**Point defects in crystals that contain niobium compared by density of states near the Fermi level, maximum shift of a host atom and outward shift of the neighbours**

The following table gives calculated density of states near the Fermi level, maximum shift of a host atom and outward shift of the neighbours for 6 point defects in crystals that contain niobium. The calculations used PBE and were carried out in GPAW.

```
crystal,crystal structure,defect,DOS within 0.4 eV of the Fermi level (states/eV per atom),max. shift of a host atom (Å),mean outward shift of neighbours (Å)
TaNbGa6,C2/m,"Ga vacancy (next to 8 Ga, 1 Nb and 3 Ta), cell of 23 atoms",0.3,0.18,-0.083
NbSiC2,P6_3mc,"C vacancy (next to 3 Nb and 1 Si), cell of 31 atoms",0.4,0.17,-0.117
TaNbAl6,C2/m,"Al vacancy (next to 8 Al, 3 Nb and 1 Ta), cell of 23 atoms",0.4,0.13,-0.054
NbSe2,–,"Nb vacancy, sheet, cell of 35 atoms",0.5,0.10,-0.034
NbW2Mo2,I4mm,"W vacancy (14-fold site), cell of 24 atoms",0.6,0.06,-0.019
Nb3Ge,Pm-3n,"Nb-on-Ge antisite, cell of 32 atoms",0.9,0.04,0.029
```

Sorting by density of states near the Fermi level and by maximum shift of a host atom gives broadly opposite orders, since crystals with a higher density of states near the Fermi level tend to have a smaller maximum shift of a host atom. Of the crystals listed, the Nb-on-Ge antisite in Nb3Ge has the highest density of states near the Fermi level (0.9 states/eV per atom) and the Ga vacancy in TaNbGa6 has the lowest density of states near the Fermi level (0.3 states/eV per atom).